Calculations with LAK in VASP provided the band gaps of the 10 crystals that contain tin collected in the following table. Structural relaxation preceded these calculations and was performed with PBEsol. Unlike the other quantities, the mean atomic mass is determined by the formula alone and was not calculated.

```
crystal      structure  band gap (eV)  mean atomic mass (u)
AgSnB         P6_3/mmc          0.000                  79.1
BaAl2SnO6          R32          0.967                  40.6
CdSnO3             R32          1.337                  55.8
SnPbTeS            R3m          0.526                 121.4
LaInRh2Sn         I4mm          0.000                 115.7
GeSnS2          P4/mmm          0.000                  63.9
Si2SnO6             C2          4.098                  30.1
ZrGe2SnO6         Amm2          1.961                  45.1
Cs4TiSnCl12     P4/mmm          2.837                  62.4
Ni4Au5Sn3         P3m1          0.000                 131.3
```

The table shows a tendency for the mean atomic mass to decrease as the band gap increases, such that crystals with a larger band gap mostly have a lower mean atomic mass. Cs4TiSnCl12 and BaAl2SnO6 do not follow the tendency. The band gap is 2.837 eV for Cs4TiSnCl12 and 0.967 eV for BaAl2SnO6, so larger for Cs4TiSnCl12, while the mean atomic mass of Cs4TiSnCl12 (62.4 u) is higher than that of BaAl2SnO6 (40.6 u). Among the crystals in the table, 4 contain oxygen. Their mean band gap is 2.091 eV, compared with 0.560 eV for the remainder.